Formation energy and net spin moment per atom of crystals of four elements

We have now calculated the formation energy and net spin moment per atom for 16 crystals of four elements, using PBEsol in GPAW, and the results are collected in the table. The mean atomic mass needs no calculation, since the formula fixes it.

| crystal | formation energy (eV/atom) | net moment per atom (μB) | mean atomic mass (u) |
|---|---|---|---|
| CoNiRhRu (Pc) | 0.099 | 0.571 | 80 |
| Mn5HgTe4Se2 (P3m1) | 0.055 | 2.046 | 95 |
| Ni2Pt2RhRu (C2) | 0.034 | 0.201 | 119 |
| MnBe3CdAu3 (R3) | 0.012 | 0.000 | 98 |
| Mn6InSnC2 (P4/mmm) | -0.054 | 0.732 | 59 |
| Fe2CoNi4Pt (Pmm2) | -0.100 | 1.293 | 75 |
| MnCdCoSi (P4mm) | -0.182 | 0.620 | 64 |
| MnNiRhGe (F-43m) | -0.260 | 1.018 | 72 |
| Fe2NiPtB4 (Pm) | -0.266 | 0.038 | 51 |
| MgMnTeSe (Cm) | -0.518 | 0.000 | 71 |
| NiPbBi2O6 (R3) | -0.999 | 0.200 | 78 |
| MgZnNi4O8 (I-4) | -1.183 | 0.285 | 32 |
| MnFeBi2O6 (R-3) | -1.332 | 0.700 | 62 |
| TiCdH3F3 (Pmmm) | -1.412 | 0.049 | 28 |
| Mn2SiTeO7 (Cm) | -1.671 | 0.727 | 34 |
| ZrMn2PbO6 (R3) | -1.995 | 0.200 | 50 |

Where the formation energy is higher, the mean atomic mass is usually higher too. The trend does not hold for Mn6InSnC2 compared with NiPbBi2O6. With -0.054 eV/atom against -0.999 eV/atom, Mn6InSnC2 has the higher formation energy, but its mean atomic mass of 59 u is lower than that of NiPbBi2O6, which is 78 u. The mean formation energy is -1.436 eV/atom among the 5 crystals that contain oxygen and -0.236 eV/atom among those that don't. The formation energy is highest for CoNiRhRu and lowest for ZrMn2PbO6, with values of 0.099 eV/atom and -1.995 eV/atom.